Overview of maximum zone-centre phonon frequency without LO shift, shear modulus, mean nearest-neighbour distance and bulk modulus in crystals that contain nickel

This table collects calculated maximum zone-centre phonon frequency without LO shift, shear modulus, mean nearest-neighbour distance and bulk modulus for 6 crystals that contain nickel. The calculations used PET-OMat-S and were carried out in UPET 0.3.1.

\begin{tabular}{lrrrrr}
\hline
crystal & structure & max. phonon at Γ, no LO shift (cm⁻¹) & shear modulus (GPa) & mean nearest-neighbour distance (Å) & bulk modulus (GPa) \\
\hline
FeNiIr2 & P-6m2 & 309 & 121 & 2.559 & 284 \\
CoNiB2 & I-4m2 & 741 & 118 & 1.937 & 274 \\
Fe2CoNiB2 & Pma2 & 530 & 104 & 2.132 & 214 \\
Co3Ni2 & C2/m & 258 & 96 & 2.459 & 174 \\
MnFeCoNi9 & Amm2 & 284 & 92 & 2.476 & 177 \\
MnFeNi2P2 & Pmn2\_1 & 420 & 64 & 2.221 & 181 \\
\hline
\end{tabular}

Across the table, FeNiIr2 is at the top end of the mean nearest-neighbour distance range with 2.559 Å, and CoNiB2 is at the bottom end with 1.937 Å. As a rule, the mean nearest-neighbour distance falls as the maximum zone-centre phonon frequency without LO shift rises, although individual crystals deviate. One exception is FeNiIr2 compared with Co3Ni2. Its maximum zone-centre phonon frequency without LO shift of 309 cm⁻¹ exceeds the 258 cm⁻¹ of Co3Ni2, while its mean nearest-neighbour distance of 2.559 Å is larger than the 2.459 Å of Co3Ni2.